This brief covers 17 crystals of space group Pmm2. Their densities of states near the Fermi level, as listed in the table, were calculated with LDA in GPAW. The structures used here are those obtained from an earlier relaxation with PBE. Mean atomic mass is included as a quantity fixed by the formula, independent of the calculations.

```json
[
  {"crystal": "Zr4Hf3Si", "DOS within 0.2 eV of the Fermi level (states/eV per atom)": 1.058, "mean atomic mass (u)": 116.1},
  {"crystal": "Zr4Hf3Pb", "DOS within 0.2 eV of the Fermi level (states/eV per atom)": 0.989, "mean atomic mass (u)": 138.4},
  {"crystal": "Fe2Ni3Pd2Pt", "DOS within 0.2 eV of the Fermi level (states/eV per atom)": 0.862, "mean atomic mass (u)": 87.0},
  {"crystal": "ZrTa3C4", "DOS within 0.2 eV of the Fermi level (states/eV per atom)": 0.801, "mean atomic mass (u)": 85.3},
  {"crystal": "Fe2CoNi3Pd2", "DOS within 0.2 eV of the Fermi level (states/eV per atom)": 0.794, "mean atomic mass (u)": 69.9},
  {"crystal": "Ni3Cu2AgBi2", "DOS within 0.2 eV of the Fermi level (states/eV per atom)": 0.624, "mean atomic mass (u)": 103.6},
  {"crystal": "Ni3Ag3Sn2", "DOS within 0.2 eV of the Fermi level (states/eV per atom)": 0.614, "mean atomic mass (u)": 92.1},
  {"crystal": "WMoN2", "DOS within 0.2 eV of the Fermi level (states/eV per atom)": 0.532, "mean atomic mass (u)": 77.0},
  {"crystal": "ZrTa3Si4", "DOS within 0.2 eV of the Fermi level (states/eV per atom)": 0.477, "mean atomic mass (u)": 93.3},
  {"crystal": "Zr3HfSi4", "DOS within 0.2 eV of the Fermi level (states/eV per atom)": 0.423, "mean atomic mass (u)": 70.6},
  {"crystal": "ZrAl2Sn", "DOS within 0.2 eV of the Fermi level (states/eV per atom)": 0.418, "mean atomic mass (u)": 66.0},
  {"crystal": "GeSnPbC", "DOS within 0.2 eV of the Fermi level (states/eV per atom)": 0.380, "mean atomic mass (u)": 102.6},
  {"crystal": "GaInSbN", "DOS within 0.2 eV of the Fermi level (states/eV per atom)": 0.311, "mean atomic mass (u)": 80.1},
  {"crystal": "CuAg5Sn2", "DOS within 0.2 eV of the Fermi level (states/eV per atom)": 0.293, "mean atomic mass (u)": 105.0},
  {"crystal": "CuAg5Sb2", "DOS within 0.2 eV of the Fermi level (states/eV per atom)": 0.267, "mean atomic mass (u)": 105.8},
  {"crystal": "Ag6SnSb", "DOS within 0.2 eV of the Fermi level (states/eV per atom)": 0.258, "mean atomic mass (u)": 111.0},
  {"crystal": "CsGaTeSe", "DOS within 0.2 eV of the Fermi level (states/eV per atom)": 0.170, "mean atomic mass (u)": 102.3}
]
```

For these crystals, mean atomic mass and density of states near the Fermi level vary largely independently of one another. Among the crystals listed, Zr4Hf3Si has the highest density of states near the Fermi level (1.058 states/eV per atom) and CsGaTeSe the lowest (0.170 states/eV per atom).